### Substitution energy and change in volume per atom of indium-doped crystals

Here are 9 indium-doped crystals, each with its substitution energy and change in volume per atom. The numbers come from calculations with PBE, run in GPAW.

| crystal | crystal structure | defect | substitution energy (eV) | change in volume (%) |
|---|---|---|---|---|
| SnSe | rock salt | In-doped, cell of 32 atoms | 0.122 | -0.397 |
| MnCr2S4 | spinel | In-doped, cell of 28 atoms | 0.515 | 1.855 |
| TiPtGe | half-Heusler | In-doped, cell of 24 atoms | 1.193 | 1.726 |
| AlGa3Sb4 | Pm | In-doped, cell of 32 atoms | 0.162 | 1.258 |
| Si14GePb | P-42m | In-doped, cell of 32 atoms | 0.704 | 1.793 |
| Si3Ge4 | R3m | In-doped, cell of 42 atoms | 0.903 | 1.104 |
| SnPb5Se6 | P2/m | In-doped, cell of 24 atoms | 0.519 | -1.288 |
| FeCu2GeS4 | I-42m | In-doped, cell of 32 atoms | 0.033 | 2.633 |
| Al3Ga2 | C2/m | In-doped, cell of 30 atoms | 0.444 | 1.708 |

At the top of the substitution energy scale sits In-doped TiPtGe, with 1.193 eV. At the bottom sits In-doped FeCu2GeS4, with 0.033 eV. Knowing the change in volume per atom of a crystal here says little about its substitution energy.

All defects here are neutral. Their energies assume that atoms are exchanged with the pure elements.